This memo covers 11 crystals with the cubic perovskite structure. Their volume per atom and minimum optical phonon frequency come from PET-OMat-S calculations run in UPET 0.3.1 and are given in the table that follows.

```
crystal,volume per atom (Å³),min. optical phonon at Γ (cm⁻¹)
MgCoO3,10.0,-228.9
KCrH3,11.8,181.4
GeSnO3,13.4,-234.1
LaScO3,13.5,-159.6
TaClF3,13.7,-118.2
SrSnO3,13.9,56.0
BaSnO3,14.7,118.2
SrInH3,15.4,-310.9
KSrH3,19.7,-573.8
YFeTe3,27.5,-119.7
TlGeI3,41.6,-86.2
```

The largest volume per atom in the table belongs to TlGeI3, and the smallest volume per atom belongs to MgCoO3. No clear trend links minimum optical phonon frequency to volume per atom in this set of crystals. Compare TaClF3 (minimum optical phonon frequency −118.2 cm⁻¹) with YFeTe3 (minimum optical phonon frequency −119.7 cm⁻¹). The minimum optical phonon frequency is nearly the same, yet the volume per atom is 13.7 Å³ in one case and 27.5 Å³ in the other. Averaged over the 5 crystals that contain oxygen, the volume per atom is 13.1 Å³, compared with 21.6 Å³ for the remaining crystals.

Negative entries in the frequency table are the usual shorthand for imaginary phonon frequencies. Any structure that shows one is not stable in this form.